### Comparison of films that contain sulfur by electron affinity, band gap, ionisation energy and mean nearest-neighbour distance

All values below come from PBEsol calculations in Quantum ESPRESSO 7.5 and give the electron affinity, band gap, ionisation energy and mean nearest-neighbour distance of 11 films that contain sulfur.

```
crystal          crystal structure                     film  electron affinity (eV)  band gap (eV)  ionisation energy (eV)  mean nearest-neighbour distance (Å)
BaS(110)                         –  11 Å, Ba at the surface                     2.2            1.6                   3.752                                 3.07
Ba3Ca2S5(110)                    –  11 Å, Ca at the surface                     3.1            1.4                   4.532                                 2.94
Sn2TeS(010)                     Cm                    8.5 Å                     3.9            0.7                   4.549                                 2.72
Pb6Te3Se2S(010)               C2/m                   19.9 Å                     4.3            0.4                   4.648                                 2.98
Pb2TeS(11-20)                 R-3m                    4.4 Å                     3.3            1.5                   4.822                                 2.78
CuAsS(010)                    Pnma                    5.6 Å                     4.1            0.9                   4.959                                 2.19
InCd2CuS4(100)               I-42m                    5.6 Å                     3.9            1.1                   4.991                                 2.37
ZnIn4P4S(11-20)                R3m                    8.2 Å                     4.0            1.3                   5.289                                 2.45
VBS4(100)                      I-4                    5.1 Å                     5.4            0.4                   5.881                                 1.98
ZnS(10-10)                wurtzite                   13.1 Å                     3.7            2.2                   5.966                                 2.28
HfSnS4(010)                     Pc                   12.6 Å                     5.4            0.7                   6.136                                 2.49
```

A larger band gap mostly comes with a smaller electron affinity. Not every pair follows the rule. The band gap of ZnS(10-10) is larger than that of Ba3Ca2S5(110), 2.2 eV against 1.4 eV, yet its electron affinity, 3.7 eV, is larger than that of Ba3Ca2S5(110), 3.1 eV.